Crystals that contain lithium, computed formation energy and maximum atomic spin moment

This table covers 11 crystals that contain lithium. The columns give formation energy and maximum atomic spin moment, calculated with PBEsol in VASP 6.6.1.

| crystal | formation energy (eV/atom) | max. spin moment of an atom (μB) |
|---|---|---|
| LiFe6SiGe3 (R3m) | −0.2801 | 1.59 |
| Li3Fe3PtO8 (R-3m) | −1.3532 | 3.79 |
| LiNbMnO4 (P4_322) | −2.2462 | 4.35 |
| SrLiTiH6 (F-43m) | −0.2047 | 0.74 |
| LiFeAsO4 (Pnma) | −1.4405 | 3.59 |
| Li4Mn4As3P (Amm2) | −0.5231 | 1.67 |
| Li3IrN (Pm-3m) | 0.4816 | 0.94 |
| Li6CoSn2 (P-62m) | −0.0577 | 1.39 |
| LiNbCrO4 (P4_322) | −2.2309 | 3.01 |
| LiGa4Fe6 (R-3m) | −0.1890 | 1.99 |
| LiFeNO4 (Pnma) | −0.8139 | 3.53 |

The maximum atomic spin moment is largest for LiNbMnO4 (4.35 μB) and smallest for SrLiTiH6 (0.74 μB). Sorted by formation energy, the crystals show a mostly falling maximum atomic spin moment. A crystal with a higher formation energy usually has a smaller maximum atomic spin moment.

Li3Fe3PtO8 does not follow this. Its formation energy is higher than that of LiNbCrO4, −1.3532 eV/atom against −2.2309 eV/atom. Yet its maximum atomic spin moment is larger: 3.79 μB against 3.01 μB. 5 crystals contain oxygen. Their mean maximum atomic spin moment is 3.65 μB. For the others it is 1.39 μB.

Some of these crystals exist only on paper. Calculations of this kind cannot tell which ones can be made.